The following table holds the density and volume per atom of 15 crystals that contain tellurium. All values come from calculations with r2SCAN+rVV10 in VASP.

| crystal | density (g/cm³) | volume per atom (Å³) |
|---|---|---|
| HgPbTe2 (P-4m2) | 6.73 | 40.894 |
| CdHg4Te5 (I-4m2) | 7.38 | 34.962 |
| Pb2TeS (P4/mmm) | 7.78 | 30.644 |
| Ge2SnPbTe5 (P3m1) | 6.76 | 30.289 |
| SnSb2Te2Se2 (R3m) | 6.14 | 29.955 |
| BiSbTeSe2 (R3m) | 6.84 | 29.933 |
| Sn3TeSe2 (C2/c) | 6.24 | 28.482 |
| Ti4Te7Se (Pm) | 5.84 | 27.573 |
| Ti4Te7Se (P3m1) | 5.88 | 27.392 |
| Ta2Re2Te7Se (P3m1) | 9.07 | 26.035 |
| PdTe2 (CdI2 type) | 8.14 | 24.577 |
| Nb2Mo2Te3Se5 (Pm) | 6.81 | 23.462 |
| WTeS (P3m1) | 8.75 | 21.723 |
| HfTeO (P3m1) | 9.01 | 19.788 |
| CrTeO6 (P4mm) | 4.51 | 12.680 |

We find no clear connection between the density and the volume per atom here. Density in g/cm³ is 1.6605 times the ratio of mean atomic mass, in u, to volume per atom, in Å³. Ta2Re2Te7Se has the highest density in the table (9.07 g/cm³), and CrTeO6 has the lowest density (4.51 g/cm³).